### Calculated elastic constant C11, elastic constant C12 and Poisson's ratio of crystals that contain carbon

Below are the calculated elastic constant C11, elastic constant C12 and Poisson's ratio of 6 crystals that contain carbon. All values were obtained with WC in GPAW.

```
crystal              C11 (GPa)  C12 (GPa)  Poisson's ratio
TiC (zinc blende)       196.07     163.55           0.4072
Cu2CN2 (I4/mmm)         141.48      77.40           0.4014
TaC (zinc blende)       335.70     185.90           0.3441
TaC (rock salt)         768.13     130.50           0.2269
Mg2C (antifluorite)     284.28      -0.30           0.1613
Be2C (antifluorite)     570.36      20.45           0.0906
```

- Of the crystals listed, TiC has the highest Poisson's ratio (0.4072) and Be2C the lowest Poisson's ratio (0.0906).
- As a rule, though with exceptions, the crystals with a higher elastic constant C12 also have a higher Poisson's ratio.
- The tendency does not hold for TaC (zinc blende) and TiC. Although TaC (zinc blende) has the higher elastic constant C12, 185.90 GPa compared with 163.55 GPa, its Poisson's ratio of 0.3441 is lower than the 0.4072 of TiC.